Table of Debye temperature and density for crystals that contain cadmium

The table below lists the Debye temperature and density of 13 crystals that contain cadmium, as calculated with PBE+D3 in CP2K. The mean atomic mass in the table is not a calculated result but follows from the chemical formula.

| crystal | elastic Debye temperature (K) | mean atomic mass (u) | density (g/cm³) |
|---|---|---|---|
| Cd4Se3S (P-43m) | 180 | 89.83 | 5.3 |
| Cd2SeS (P-4m2) | 192 | 83.96 | 5.2 |
| SrCd (CsCl type) | 175 | 100.02 | 5.0 |
| CdTe (wurtzite) | 147 | 120.00 | 5.6 |
| CdSe (rock salt) | 258 | 95.69 | 6.9 |
| Cd4SeS3 (P-43m) | 198 | 78.10 | 5.0 |
| Cd3HgTe4 (P-43m) | 144 | 131.03 | 6.2 |
| Li4ZnCdCl8 (F-43m) | 250 | 34.94 | 2.8 |
| MgCd3O4 (Pm-3m) | 398 | 53.19 | 6.9 |
| Li2CdCl4 (spinel) | 216 | 38.30 | 2.9 |
| CdTe (zinc blende) | 153 | 120.00 | 5.7 |
| CdSe (zinc blende) | 174 | 95.69 | 5.5 |
| Cd3TeSeS (P3m1) | 165 | 95.98 | 5.4 |

When the crystals are compared in pairs, the one with the higher Debye temperature usually has the lower mean atomic mass. Compare CdSe (rock salt) and Cd4SeS3: the Debye temperature is higher for CdSe (rock salt) (258 K against 198 K), whereas the mean atomic mass of CdSe (rock salt) is higher (95.69 u against 78.10 u). This does not follow the tendency.